**The band gap and volume per atom of crystals of space group Pnma**

For 9 crystals of space group Pnma, the band gap and volume per atom come from calculations with PBEsol in VASP. The table collects them. The formula alone gives the mean atomic mass. No calculation was needed for it.

```
crystal	band gap (eV)	mean atomic mass (u)	volume per atom (Å³)
FeCo2B	0.000	46	9.16
Al3Ni	0.000	35	14.36
MnCoN	0.000	43	8.74
CuBiTe2	0.179	132	29.06
Bi2SeS2	0.936	112	25.27
BiSI	1.687	123	29.89
Cs2Se	1.926	115	42.71
TaVO5	2.098	45	16.52
SrH2	2.857	30	14.29
```

In general, a larger volume per atom goes with a higher mean atomic mass. An exception to the trend: Al3Ni has a larger volume per atom than FeCo2B (14.36 Å³ against 9.16 Å³), but a lower mean atomic mass (35 u against 46 u). The largest volume per atom belongs to Cs2Se, at 42.71 Å³. The smallest belongs to MnCoN, at 8.74 Å³. The 3 crystals that contain bismuth have a mean volume per atom of 28.07 Å³. The others have a mean of 17.63 Å³.